Below are the densities of states near the Fermi level of 12 crystals that contain tellurium. They come from LDA calculations in VASP 6.6.1. All geometries had been optimized with r2SCAN before this work. The column for mean atomic mass is derived from the formula rather than calculated.

| crystal | structure | DOS within 0.2 eV of the Fermi level (states/eV per atom) | mean atomic mass (u) |
|---|---|---|---|
| Nb5Te4 | I4/m | 0.64 | 108 |
| Sb3Te2 | R-3m | 0.55 | 124 |
| La2BiTe | I4_1/amd | 0.54 | 154 |
| PdTe | NiAs type | 0.53 | 117 |
| Ag4TeSe5 | I4/m | 0.48 | 95 |
| HgPb2Te2Se | I4mm | 0.46 | 158 |
| In2GeTe2S2 | Imm2 | 0.31 | 89 |
| Cd4SnTe2S3 | I4mm | 0.19 | 92 |
| Cd4TeS3 | R-3m | 0.17 | 84 |
| Cu2SnTe3 | Imm2 | 0.15 | 105 |
| TlCuTe2 | I-42d | 0.13 | 131 |
| Hg2TeS | R3m | 0.09 | 140 |

Nb5Te4 has the highest density of states near the Fermi level, 0.64 states/eV per atom. Hg2TeS has the lowest density of states near the Fermi level, 0.09 states/eV per atom. No clear trend connects the density of states near the Fermi level with the mean atomic mass in this set.